**Volume per atom, elastic constant C12 and longitudinal speed of sound for a set of crystals of four elements**

The table below lists the volume per atom, elastic constant C12 and longitudinal speed of sound of 10 crystals of four elements, all calculated with PET-OMAD-S in UPET.

```
crystal	structure	volume per atom (Å³)	C12 (GPa)	longitudinal speed of sound (km/s)
Cd4Te2SeS	R3m	30.152	34.57	3.4
MgZn2TeSe2	P3m1	25.577	37.26	4.0
Ga3In2AuAs6	P3m1	24.709	42.53	3.8
Ga3InAsP3	P3m1	22.058	50.36	5.1
AlGa2As2P	I-4m2	21.882	27.58	5.2
BeCdSeS	P3m1	20.617	45.04	4.6
Al2InSbN2	I-4m2	16.948	81.39	5.3
AlB2SbP2	P3m1	16.506	62.26	6.9
HfPtRuSi2	I-4m2	15.232	174.99	5.3
YScGaN3	P3m1	11.572	138.71	6.9
```

There is a general tendency for the elastic constant C12 to be lower where the volume per atom is larger, with some exceptions. The trend breaks for MgZn2TeSe2 relative to AlGa2As2P, where a larger volume per atom (25.577 Å³ rather than 21.882 Å³) comes with an elastic constant C12 that is higher, namely 37.26 GPa rather than 27.58 GPa.

Taking only the 3 crystals that contain selenium, the average elastic constant C12 is 38.96 GPa, compared with 82.55 GPa for those that do not. Of all the entries, HfPtRuSi2 shows the highest elastic constant C12 (174.99 GPa) and AlGa2As2P the lowest (27.58 GPa).